## Computed band gap, electron affinity and ionisation energy across a set of films that contain strontium

Using GPAW, the band gap, electron affinity and ionisation energy of the 8 films that contain strontium collected in this table were computed with PBE0@PBE. All crystal structures were relaxed beforehand with PBEsol.

| crystal | crystal structure | film | band gap (eV) | electron affinity (eV) | ionisation energy (eV) |
|---|---|---|---|---|---|
| SrF2(311) | fluorite | 10.4 Å | 8.1 | 1.0 | 9.09 |
| SrSnS3(010) | Pnma | 5.8 Å | 3.3 | 3.9 | 7.22 |
| BaSrZr2O6(100) | I-42m | 5.8 Å | 5.8 | 0.8 | 6.64 |
| Sr2MgB2O6(100) | C2/m | 11.8 Å | 5.6 | 0.6 | 6.20 |
| SrCaO4(100) | I422 | 9.7 Å | 4.8 | 0.7 | 5.46 |
| BaSrO2(110) | P4/mmm | 8.0 Å | 3.8 | 0.7 | 4.58 |
| NaSrAs(10-10) | P-62m | 6.7 Å | 1.5 | 2.2 | 3.68 |
| Sr2MgH6(10-10) | P-3m1 | 4.7 Å | 2.6 | 0.8 | 3.46 |

- Crystals with a higher ionisation energy tend to have a larger band gap as well.
- Compared with Sr2MgB2O6(100), SrSnS3(010) has a higher ionisation energy (7.22 eV vs. 6.20 eV) and still a smaller band gap (3.3 eV vs. 5.6 eV), contrary to the trend.
- With 8.1 eV, SrF2(311) shows the largest band gap in the table, while the smallest band gap, 1.5 eV, belongs to NaSrAs(10-10).